Films that contain oxygen: electron affinity, ionisation energy and minimum direct gap

The entries in the table are the electron affinity, ionisation energy and minimum direct gap of 6 films that contain oxygen, computed with revPBE+D3(BJ) in GPAW. These calculations start from structures relaxed with PBEsol, not with the method used for the properties themselves.

| crystal | crystal structure | film | electron affinity (eV) | ionisation energy (eV) | minimum direct gap (eV) |
|---|---|---|---|---|---|
| Bi2SeO2(101) | I4/mmm | 7.4 Å | 2.637 | 4.38 | 1.853 |
| GaInCu2O4(10-10) | P-3m1 | 5.4 Å | 4.358 | 4.91 | 0.992 |
| MgZnO2(010) | Pmmn | 4.2 Å | 2.877 | 5.12 | 2.342 |
| Mg5Zn5Se6O4(11-20) | – | 10 Å, O at the surface | 3.354 | 5.23 | 1.912 |
| AlGaO3(10-11) | R-3 | 16.1 Å | 4.026 | 6.87 | 2.877 |
| SiGeO4(100) | P-42_1m | 8.6 Å | 5.176 | 8.26 | 3.086 |

There is a general tendency in the table for the minimum direct gap to be larger when the ionisation energy is higher. An exception is found in GaInCu2O4(10-10) and Bi2SeO2(101), where the crystal with the higher ionisation energy, GaInCu2O4(10-10) (4.91 eV against 4.38 eV), has the smaller minimum direct gap, 0.992 eV against 1.853 eV.